# Results for crystals that contain tungsten: density of states near the Fermi level and volume per atom

For 17 crystals that contain tungsten, the density of states near the Fermi level and volume per atom were calculated with LDA using SIESTA, and the table gives the results. The mean atomic mass column is derived from each formula rather than computed.

| crystal | DOS within 0.2 eV of the Fermi level (states/eV per atom) | mean atomic mass (u) | volume per atom (Å³) |
|---|---|---|---|
| WSnSe4 (P-6m2) | 0.32 | 103 | 22.06 |
| NbWSe4 (P-6m2) | 0.47 | 99 | 20.32 |
| ReWTe2S2 (P-6m2) | 0.37 | 115 | 19.77 |
| TaWSe2S2 (P3m1) | 0.43 | 98 | 18.70 |
| In2W2GeP (Amm2) | 0.46 | 117 | 18.57 |
| TaW (CsCl type) | 0.63 | 182 | 16.18 |
| NbW (Fd-3m) | 0.58 | 138 | 16.14 |
| WAs (I4_1md) | 0.63 | 129 | 15.94 |
| WGe2 (I4/mmm) | 0.29 | 110 | 14.79 |
| NbWN2Cl2 (Cm) | 0.30 | 63 | 14.53 |
| NbWSi2Ge2 (C2/m) | 0.25 | 80 | 14.44 |
| WP (Pnma) | 0.39 | 107 | 14.11 |
| Co3Pt2W5 (P4/mmm) | 0.62 | 149 | 13.41 |
| NiW (P4/mmm) | 0.87 | 121 | 12.63 |
| W2C (P-31m) | 0.54 | 127 | 12.18 |
| Hf2TiWC4 (C2/m) | 0.30 | 80 | 10.84 |
| TiWC2 (R-3m) | 0.30 | 64 | 9.89 |

Where the density of states near the Fermi level is higher, the mean atomic mass is usually higher too. The tendency fails for NbWSe4 and ReWTe2S2. Although NbWSe4 has the higher density of states near the Fermi level, 0.47 states/eV per atom against 0.37 states/eV per atom, its mean atomic mass of 99 u is lower than the 115 u of ReWTe2S2. Another case runs against the trend. TaWSe2S2 has a higher density of states near the Fermi level than WGe2, 0.43 states/eV per atom against 0.29 states/eV per atom, but its mean atomic mass of 98 u is lower than the 110 u of WGe2. NiW has the highest density of states near the Fermi level, 0.87 states/eV per atom, while NbWSi2Ge2 has the lowest, 0.25 states/eV per atom. A mean density of states near the Fermi level of 0.33 states/eV per atom holds for the 3 crystals that contain germanium. The remaining ones average 0.48 states/eV per atom. With LDA, volumes come out slightly small and densities slightly high compared with measurement. Not all of these crystals are necessarily makeable, and calculations like these cannot tell. Some exist only on paper.